# Lattice parameter b, density of states near the Fermi level and volume per atom for a set of crystals of space group Pmmm

We consider here 8 crystals of space group Pmmm, whose lattice parameter b, density of states near the Fermi level and volume per atom were computed with optB86b-vdW in VASP and are listed in the table that follows.

| crystal | b (Å) | DOS within 0.2 eV of the Fermi level (states/eV per atom) | volume per atom (Å³) |
|---|---|---|---|
| ZrTi2TaSi4 | 4.5127 | 0.56 | 15.7 |
| Ti3TaSi4 | 4.3838 | 0.60 | 14.8 |
| NiCuPdSn | 3.8009 | 0.44 | 14.3 |
| NiPdPtRu | 3.7934 | 1.54 | 13.7 |
| MnNiPdPt | 3.8203 | 0.94 | 13.5 |
| FeNiPdPt | 3.8165 | 0.91 | 13.3 |
| CoNiPdPt | 3.7885 | 1.41 | 13.0 |
| Zn2NiPd | 3.3027 | 0.28 | 13.0 |

The density of states near the Fermi level ranges from 0.28 states/eV per atom for Zn2NiPd to 1.54 states/eV per atom for NiPdPtRu. The volume per atom does not appear to follow the density of states near the Fermi level in any consistent way here. Averaged over the 4 crystals that contain platinum, the density of states near the Fermi level is 1.20 states/eV per atom, compared with 0.47 states/eV per atom for the others.